Maximum atomic spin moment and formation energy of crystals that contain lanthanum: calculated values

We calculated the maximum atomic spin moment and formation energy of 7 crystals that contain lanthanum with PBE+U, using VASP, and collected the results in the table below.

| crystal | max. spin moment of an atom (μB) | formation energy (eV/atom) |
|---|---|---|
| NaLaNi6O8 (R-3) | 1.8 | −1.370 |
| BaLa2Ni2O7 (I4/mmm) | 1.5 | −2.582 |
| La3CoPbO8 (Cmcm) | 3.0 | −2.779 |
| La3V5SnO14 (C2) | 1.9 | −2.867 |
| La5NiRe3O16 (P-1) | 1.8 | −2.953 |
| La4Mn2NiO10 (I4/mmm) | 4.0 | −2.962 |
| LaMnO3 (Pnma) | 3.9 | −3.015 |

The calculations placed NaLaNi6O8 at the top of the range in formation energy, with −1.370 eV/atom, and LaMnO3 at the bottom, with −3.015 eV/atom. The data showed a general tendency for the formation energy to be lower where the maximum atomic spin moment was larger. The comparison of La3CoPbO8 with La5NiRe3O16 ran counter to this: a maximum atomic spin moment of 3.0 μB against 1.8 μB came with a formation energy of −2.779 eV/atom against −2.953 eV/atom, so the formation energy of La3CoPbO8 was higher. Calculations of this kind did not establish whether all of these crystals can be made, and some exist only on paper.